We calculated the minimum direct gaps of 9 crystals that contain magnesium with WC, using Elk, and collect the results here. We took the structures as relaxed with PBEsol and did not relax them again. Unlike the other columns, the mean atomic mass is taken from the formula rather than calculated.

\begin{tabular}{lrrr}
\hline
crystal & structure & minimum direct gap (eV) & mean atomic mass (u) \\
\hline
MgAl2C2 & P-3m1 & 3.0 & 20.46 \\
KMgP & P4/nmm & 1.8 & 31.46 \\
LiMgAs & half-Heusler & 1.6 & 35.39 \\
CaMg2As2 & P-3m1 & 1.6 & 47.71 \\
MgZnSe2 & R3m & 1.5 & 61.91 \\
MgZnTe2 & P-4m2 & 1.5 & 86.22 \\
CaMg2Sb2 & P-3m1 & 1.4 & 66.44 \\
MgCdTe2 & P3m1 & 1.3 & 97.98 \\
LiMgBi & half-Heusler & 0.5 & 80.08 \\
\hline
\end{tabular}

In general, crystals with a higher mean atomic mass have a smaller minimum direct gap, although the relation is only approximate. The trend does not hold for MgZnTe2 and CaMg2Sb2. With 86.22 u against 66.44 u, MgZnTe2 has the higher mean atomic mass, and still its minimum direct gap, at 1.5 eV, is larger than that of CaMg2Sb2, at 1.4 eV. In this table, MgAl2C2 has the largest minimum direct gap, at 3.0 eV, and LiMgBi the smallest, at 0.5 eV.